Listed below are 6 crystals that contain niobium with their density of states near the Fermi level, density, Drude plasma energy and volume per atom, as obtained from PBEsol calculations in GPAW.

```
crystal   structure  DOS within 0.2 eV of the Fermi level (states/eV per atom)  density (g/cm³)  Drude plasma energy (eV)  volume per atom (Å³)
TaNbMo         P3m1                                                        0.9             12.2                     7.560                16.722
NbW3     Cu3Au type                                                        1.4             16.2                     7.742                16.465
NbCrGe         P3m1                                                        0.8              7.8                     3.938                15.344
NbWC           P3m1                                                        0.4             12.3                     5.679                12.972
NbCrC          P3m1                                                        0.5              7.4                     4.135                11.675
ZrNb2C3       P-3m1                                                        0.3              7.5                     5.513                11.489
```

- Crystals with a higher density of states near the Fermi level tend to have a larger volume per atom as well.
- Against this tendency, the volume per atom of NbW3 (16.465 Å³) is smaller than that of TaNbMo (16.722 Å³), even though the density of states near the Fermi level of NbW3 (1.4 states/eV per atom) is higher than that of TaNbMo (0.9 states/eV per atom).
- Among the listed crystals, the density of states near the Fermi level of NbW3 is highest and that of ZrNb2C3 is lowest, with 1.4 states/eV per atom and 0.3 states/eV per atom respectively.
- The 3 crystals that contain carbon have a mean density of states near the Fermi level of 0.4 states/eV per atom, the remaining ones a mean of 1.0 states/eV per atom.